In the table that follows, 16 crystals that contain carbon are listed together with their densities of states near the Fermi level, as calculated with r2SCAN in GPAW. Relaxation of the crystal structures had been carried out with PBEsol before the present calculations were made. It should be borne in mind that the mean atomic mass is determined by the chemical formula alone and was not calculated.

\begin{tabular}{lrrr}
\hline
crystal & structure & DOS within 0.2 eV of the Fermi level (states/eV per atom) & mean atomic mass (u) \\
\hline
TaC & rock salt & 0.30 & 96.48 \\
ZrHf2SiC2 & P3m1 & 0.25 & 83.39 \\
SiSn4C3 & P3m1 & 0.30 & 67.37 \\
TaNb3CN3 & P3m1 & 0.30 & 64.21 \\
TiTaCr2C2 & P4mm & 0.38 & 59.47 \\
WSiC2 & P-4m2 & 0.45 & 58.99 \\
SnGeSiC & P3m1 & 0.04 & 57.86 \\
ZrC & rock salt & 0.13 & 51.62 \\
GaNi3C & Pm-3m & 0.41 & 51.56 \\
NbSi2Ge2C & P3m1 & 0.35 & 51.06 \\
ZnNi3C & Pm-3m & 0.78 & 50.69 \\
TiSnC2 & R-3m & 0.17 & 47.65 \\
Sc3IrC4 & Immm & 0.28 & 46.89 \\
TaSi2C3 & P3m1 & 0.34 & 45.53 \\
Si2GeC & R3m & 0.10 & 35.20 \\
TiC & rock salt & 0.13 & 29.94 \\
\hline
\end{tabular}

The mean atomic mass and the density of states near the Fermi level do not appear to be related in any clear way for the crystals listed here.

Some of these crystals exist only on paper, and calculations of this kind do not show which of them can be made.